The table lists the elastic constant C11, elastic constant C12, elastic constant C44 and minimum optical phonon frequency of 10 crystals that contain zirconium, calculated with GFN1-xTB in tblite.

| crystal | structure | C11 (GPa) | C12 (GPa) | C44 (GPa) | min. optical phonon at Γ (cm⁻¹) |
|---|---|---|---|---|---|
| ZrSi5N8 | R-3m | 426 | 98.63 | 139.10 | 154 |
| ZrTi4N5 | R-3m | 408 | 165.31 | 115.05 | 98 |
| ZrV3C4 | Pm-3m | 493 | 104.44 | 84.91 | 144 |
| ZrSi5N8 | I-4 | 249 | 183.91 | 74.85 | 109 |
| ZrSi5C6 | P31m | 311 | 137.93 | 71.67 | 149 |
| Zr2CuSe4 | spinel | 94 | 57.94 | 25.43 | 61 |
| LiZr4CuS8 | F-43m | 93 | 59.42 | 25.13 | 66 |
| ZrW3Se5S3 | P3m1 | 158 | 42.64 | 10.87 | 14 |
| ZrW3Se8 | P-6m2 | 149 | 38.30 | 9.98 | 13 |
| ZrWSe3S | P3m1 | 131 | 46.92 | 7.11 | 18 |

As a tendency, crystals whose elastic constant C44 is higher also have a higher minimum optical phonon frequency. The tendency does not hold for ZrTi4N5 and ZrSi5C6: the elastic constant C44 of ZrTi4N5 is higher (115.05 GPa against 71.67 GPa), but its minimum optical phonon frequency, 98 cm⁻¹, is lower than that of ZrSi5C6, 149 cm⁻¹. Averaged over the 3 crystals that contain tungsten, the minimum optical phonon frequency is 15 cm⁻¹, against 112 cm⁻¹ for the rest.